# Effective electron mass, effective hole mass, formation energy and density for a set of crystals of space group Cm

We calculated the effective electron mass, effective hole mass, formation energy and density of 10 crystals of space group Cm with PBEsol in VASP 6.6.1 and give the results in the table.

```
crystal,electron mass (mₑ),hole mass (mₑ),formation energy (eV/atom),density (g/cm³)
TaVMoO8,1.12,2.24,-2.39,5.2
Rb3TaNb2O9,0.70,1.87,-2.61,6.4
LaY3Si6N8O6,0.70,1.39,-2.23,4.5
Ba3SrSi4N8,1.00,0.78,-1.29,5.1
MgZn5O6,0.18,0.58,-1.69,5.2
Al3GaInAs5,0.07,0.35,-0.35,4.5
Cd4HgS5,0.08,0.21,-0.53,5.4
Ga3AsP2,0.16,0.19,-0.37,4.6
Al2Ga4SbAs3P2,0.12,0.19,-0.31,4.5
Ga3AlAs4,0.05,0.12,-0.33,4.9
```

On the whole, the formation energy falls as the effective hole mass rises: where the effective hole mass is larger, the formation energy tends to be lower. Compare TaVMoO8 and Rb3TaNb2O9: the effective hole mass is 2.24 mₑ for TaVMoO8 and 1.87 mₑ for Rb3TaNb2O9, while the formation energy is -2.39 eV/atom and -2.61 eV/atom. So here the larger effective hole mass goes with the higher formation energy. The effective hole mass ranges from 0.12 mₑ for Ga3AlAs4 up to 2.24 mₑ for TaVMoO8. Split by whether they contain oxygen, the crystals give mean effective hole masses of 1.52 mₑ (the 4 that do) and 0.31 mₑ (the rest). Whether every crystal listed here can actually be made is not something these calculations tell us. Some are known only on paper.